Calculated maximum shift of a host atom and defect formation energy for germanium interstitials in crystals that contain germanium

I ran PET-OMAD-S calculations in UPET for 8 germanium interstitials in crystals that contain germanium. The table gives their maximum shift of a host atom and defect formation energy.

| crystal | crystal structure | defect | max. shift of a host atom (Å) | defect formation energy (eV) |
|---|---|---|---|---|
| GeC | P6_3mc | Ge interstitial, cell of 37 atoms | 2.12 | 7.185 |
| Pd3PtSiGe3 | Pm | Ge interstitial, cell of 33 atoms | 2.03 | 2.707 |
| Si2GeC | R3m | Ge interstitial, cell of 29 atoms | 1.59 | 2.090 |
| Ge2TeS | R3m | Ge interstitial, cell of 29 atoms | 0.60 | 1.391 |
| SiGe5 | Imm2 | Ge interstitial, +1% biaxial strain in the (001) plane, cell of 31 atoms | 0.17 | 2.901 |
| Ti5Ge3 | P6_3/mcm | Ge interstitial, cell of 33 atoms | 0.15 | 1.411 |
| Si10GeSn | Cm | Ge interstitial, cell of 37 atoms | 0.12 | 3.009 |
| Si3Ge3N8 | P-6 | Ge interstitial, cell of 29 atoms | 0.05 | 4.234 |

In this set, the maximum shift of a host atom doesn't follow the defect formation energy in any clear direction. The largest maximum shift of a host atom belongs to the Ge interstitial in GeC, with 2.12 Å. The smallest belongs to the Ge interstitial in Si3Ge3N8, with 0.05 Å.